Here we have 6 films with (100) faces that contain sulfur. For each one the table gives the ionisation energy and electron affinity. These are calculated values, from r2SCAN runs in the unnamed code. The crystal structures were relaxed beforehand, with PBE.

| crystal | crystal structure | film | ionisation energy (eV) | electron affinity (eV) |
|---|---|---|---|---|
| SnPb4S5(100) | I4/mmm | 8.5 Å | 4.7 | 3.242 |
| Li3PSe2S2(100) | P-42_1m | 9.2 Å | 6.2 | 3.858 |
| PdSeS(100) | Pca2_1 | 8.8 Å | 5.4 | 4.654 |
| Pb6Te2SeS3(100) | C2/m | 6.6 Å | 4.6 | 4.330 |
| CuAsS(100) | Pnma | 22.9 Å | 4.4 | 4.307 |
| CuAgAs2S2(100) | Pmn2_1 | 5.8 Å | 5.2 | 3.877 |

Now compare ionisation energy and electron affinity. In this table there is no clear relation between them. Which crystal has the highest ionisation energy? It is Li3PSe2S2(100), at 6.2 eV. The lowest belongs to CuAsS(100), at 4.4 eV.